**Distance to the site's neighbours and change in volume per atom across a set of point defects in crystals that contain gallium**

For this report, 11 point defects in crystals that contain gallium were studied. Their distance to the site's neighbours and change in volume per atom, as calculated with r2SCAN+D4 in the unnamed plane-wave code, are shown in the table.

```json
[
  {"crystal": "Th2Ga", "crystal structure": "I4/mcm", "defect": "Si-doped, cell of 24 atoms", "mean distance to neighbours (Å)": 3.109, "change in volume (%)": -0.16},
  {"crystal": "GaAg3", "crystal structure": "Cu3Au type", "defect": "Si-doped, cell of 32 atoms", "mean distance to neighbours (Å)": 2.856, "change in volume (%)": -0.18},
  {"crystal": "Ga3InSeS3", "crystal structure": "P3m1", "defect": "I-doped, cell of 32 atoms", "mean distance to neighbours (Å)": 2.840, "change in volume (%)": 1.72},
  {"crystal": "GaInCuAgTe4", "crystal structure": "I-4", "defect": "20% Hg", "mean distance to neighbours (Å)": 2.800, "change in volume (%)": 0.69},
  {"crystal": "GaCuTe2", "crystal structure": "I-42d", "defect": "Cd-doped, cell of 40 atoms", "mean distance to neighbours (Å)": 2.778, "change in volume (%)": 0.76},
  {"crystal": "AlGaIn2P4", "crystal structure": "Pm", "defect": "25% Si", "mean distance to neighbours (Å)": 2.519, "change in volume (%)": 2.52},
  {"crystal": "AlGaInP3", "crystal structure": "P3m1", "defect": "Mg-doped, +1% biaxial strain in the (0001) plane, cell of 24 atoms", "mean distance to neighbours (Å)": 2.489, "change in volume (%)": 0.21},
  {"crystal": "AlGaCu2S4", "crystal structure": "I-42m", "defect": "As-doped, cell of 32 atoms", "mean distance to neighbours (Å)": 2.350, "change in volume (%)": 1.07},
  {"crystal": "InGaZnO4", "crystal structure": "R3m", "defect": "As-doped, cell of 28 atoms", "mean distance to neighbours (Å)": 2.237, "change in volume (%)": 0.77},
  {"crystal": "AlGa3PN3", "crystal structure": "Cm", "defect": "8.33% Zn", "mean distance to neighbours (Å)": 2.107, "change in volume (%)": -0.81},
  {"crystal": "Ga6PN5", "crystal structure": "Cm", "defect": "10% C", "mean distance to neighbours (Å)": 1.930, "change in volume (%)": 0.34}
]
```

The distance to the site's neighbours ranges from 1.930 Å for Ga6PN5 with 10% C up to 3.109 Å for Si-doped Th2Ga. Comparing the distance to the site's neighbours with the change in volume per atom does not show a clear pattern in this table. AlGaIn2P4 with 25% Si and Mg-doped AlGaInP3 have nearly the same distance to the site's neighbours (2.519 Å and 2.489 Å), but their change in volume per atom is clearly different, 2.52 % for AlGaIn2P4 with 25% Si and 0.21 % for Mg-doped AlGaInP3. A mean distance to the site's neighbours of 2.261 Å is found for the 4 crystals that contain phosphorus, while the other crystals have a mean of 2.710 Å.